**Summary of calculated work function and surface energy in films with (11-20) faces**

For 7 films with (11-20) faces, the table gives the work function and surface energy. These are calculated values, obtained with PBE in Quantum ESPRESSO.

| crystal | crystal structure | film | work function (eV) | surface energy (J/m²) |
|---|---|---|---|---|
| Nb2C(11-20) | CdI2 type | 7.8 Å | 3.397 | 2.95 |
| InAuSb2(11-20) | R3m | 4.5 Å | 4.557 | 0.31 |
| La2Au2SnAs(11-20) | P-6m2 | 7.0 Å | 3.844 | 0.81 |
| NaCuAs(11-20) | P6_3/mmc | 4.1 Å | 4.567 | 0.64 |
| AlNiCu2(11-20) | P3m1 | 4.0 Å | 4.479 | 1.57 |
| NbN(11-20) | WC type | 10.3 Å | 4.073 | 2.85 |
| ZrC(11-20) | R3m | 9.9 Å | 2.948 | 2.06 |

- In general, crystals with a higher surface energy have a smaller work function, although the relation is only approximate.
- One exception is Nb2C(11-20), with a surface energy of 2.95 J/m² and a work function of 3.397 eV, compared with ZrC(11-20), with a surface energy of 2.06 J/m² and a work function of 2.948 eV. Its surface energy is higher, but its work function is larger.
- The surface energy is highest for Nb2C(11-20), with 2.95 J/m², and lowest for InAuSb2(11-20), with 0.31 J/m².